Using GPAW with PBEsol, the density of states near the Fermi level, surface energy and work function were computed for 10 films that contain aluminium. The table below summarises the results.

| crystal | crystal structure | film | DOS within 0.2 eV of the Fermi level (states/eV per atom) | surface energy (J/m²) | work function (eV) |
|---|---|---|---|---|---|
| Cr2AlB2(100) | Cmmm | 5.8 Å | 0.53 | 3.651 | 4.3 |
| Al2CoIr(110) | Heusler | 12.4 Å | 0.41 | 2.176 | 5.0 |
| Al3CoNi2(010) | P2_1/m | 8.0 Å | 0.53 | 1.913 | 4.9 |
| AlGaNiRu(110) | P4mm | 6.3 Å | 0.54 | 1.908 | 4.8 |
| Al4Co3(110) | C2/m | 10.9 Å | 1.00 | 1.852 | 4.5 |
| Al3NiRu(110) | I4mm | 6.5 Å | 0.46 | 1.764 | 4.7 |
| Al4NiRu(11-20) | R-3m | 4.0 Å | 0.72 | 1.612 | 4.4 |
| LiAl2Rh(110) | Heusler | 6.4 Å | 0.46 | 1.527 | 4.2 |
| YAl(110) | CsCl type | 10.1 Å | 0.59 | 1.225 | 3.3 |
| AlSb(100) | I-4m2 | 10.9 Å | 0.48 | 0.539 | 4.3 |

Of the crystals in the table, Al4Co3(110) had the highest density of states near the Fermi level, at 1.00 states/eV per atom, and Al2CoIr(110) the lowest, at 0.41 states/eV per atom. Within this table, the density of states near the Fermi level showed no consistent dependence on the work function.